**Computed distance to the site's neighbours, maximum atomic spin moment and maximum gap near the Fermi level for point defects in crystals that contain sulfur**

The table lists the distance to the site's neighbours, maximum atomic spin moment and maximum gap near the Fermi level of 8 point defects in crystals that contain sulfur, calculated with PBE in GPAW 26.7.0.

| crystal | crystal structure | defect | mean distance to neighbours (Å) | max. spin moment of an atom (μB) | max. gap near the Fermi level (eV) |
|---|---|---|---|---|---|
| SiGeSe2S2 | C2 | Br-doped, cell of 36 atoms | 2.63 | 0.148 | 0.70 |
| GaInS3 | Cm | 16.7% Ti | 2.35 | 0.609 | 0.90 |
| ZnCd2S3 | P3m1 | Mn-doped, cell of 24 atoms | 2.45 | 4.169 | 0.95 |
| InS | – | 5.56% Sb, sheet | 2.77 | 0.152 | 1.14 |
| MoSeS | – | 8.33% P, sheet | 2.40 | 0.135 | 1.20 |
| Cs2Na2TeS | P4mm | Sb-doped, cell of 24 atoms | 3.23 | 0.247 | 1.23 |
| GaS | – | 5.56% As, sheet | 2.42 | 0.167 | 1.48 |
| ZnS | zinc blende | Ga-doped, cell of 32 atoms | 2.49 | 0.209 | 1.63 |

With 3.23 Å, Sb-doped Cs2Na2TeS shows the largest distance to the site's neighbours. GaInS3 with 16.7% Ti shows the smallest, with 2.35 Å. The maximum gap near the Fermi level varies without a discernible dependence on the distance to the site's neighbours. Mn-doped ZnCd2S3 and GaS with 5.56% As have nearly the same distance to the site's neighbours (2.45 Å and 2.42 Å) but clearly different maximum gaps near the Fermi level (0.95 eV and 1.48 eV).